### Minimum optical phonon frequency, c-axis phonon-limited resistivity at 300 K and electron mean free path at 300 K of crystals of three elements

For 6 crystals of three elements, the minimum optical phonon frequency, c-axis phonon-limited resistivity at 300 K and electron mean free path at 300 K were calculated with PBEsol using the unnamed code and are given below.

```
crystal   structure  min. optical phonon at Γ (cm⁻¹)  c-axis phonon-limited resistivity at 300 K (μΩ cm)  electron mean free path at 300 K (nm)
Zr2CN        P4/mmm                              216                                                12.2                                   9.16
Zr3CN2       I4/mmm                              177                                                17.7                                   8.40
TiNiSi4        R-3m                              157                                                21.8                                   8.13
HfTaN2        P-6m2                              117                                                13.4                                   6.78
Ti5Al4Cu     P4/mmm                               82                                                43.6                                   5.40
In2Ni3Pd      P-6m2                               11                                                64.4                                   2.84
```

- With 216 cm⁻¹, the minimum optical phonon frequency of Zr2CN is the highest in the table. That of In2Ni3Pd, 11 cm⁻¹, is the lowest.
- No crystal departs from the common order: the ranking by minimum optical phonon frequency coincides with the ranking by electron mean free path at 300 K.
- Averaged over the 3 crystals that contain nitrogen, the minimum optical phonon frequency is 170 cm⁻¹, compared with 83 cm⁻¹ for the rest of the table.